# Results for crystals that contain niobium: calculated volume per atom, density of states near the Fermi level and density

Calculations with r2SCAN in VASP provided the volume per atom, density of states near the Fermi level and density of 7 crystals that contain niobium, which are presented in the following table. The mean atomic mass is determined by the formula of each crystal and is therefore independent of the calculations.

```
crystal      structure  volume per atom (Å³)  mean atomic mass (u)  DOS within 0.2 eV of the Fermi level (states/eV per atom)  density (g/cm³)
ZrNb3N4          Pm-3m                 11.25                    53                                                       0.46              7.9
TiTa2NbC4         Cmmm                 10.94                    69                                                       0.32             10.4
Sc2TaNbAg4        Pmm2                 18.30                    99                                                       1.09              9.0
NbV2N3             P-6                 10.09                    39                                                       0.26              6.5
KNb2BiO6         Fm-3m                 13.07                    53                                                       0.37              6.7
TiNbWSi6            P2                 13.93                    55                                                       0.32              6.5
Nb3Ga       Cu3Au type                 17.14                    87                                                       1.12              8.4
```

Crystals with a larger volume per atom tend to have a higher density of states near the Fermi level as well, although the trend is not without exceptions. An exception is TiNbWSi6. Its volume per atom (13.93 Å³) is larger than that of ZrNb3N4 (11.25 Å³), yet its density of states near the Fermi level, 0.32 states/eV per atom, is lower than the 0.46 states/eV per atom of ZrNb3N4.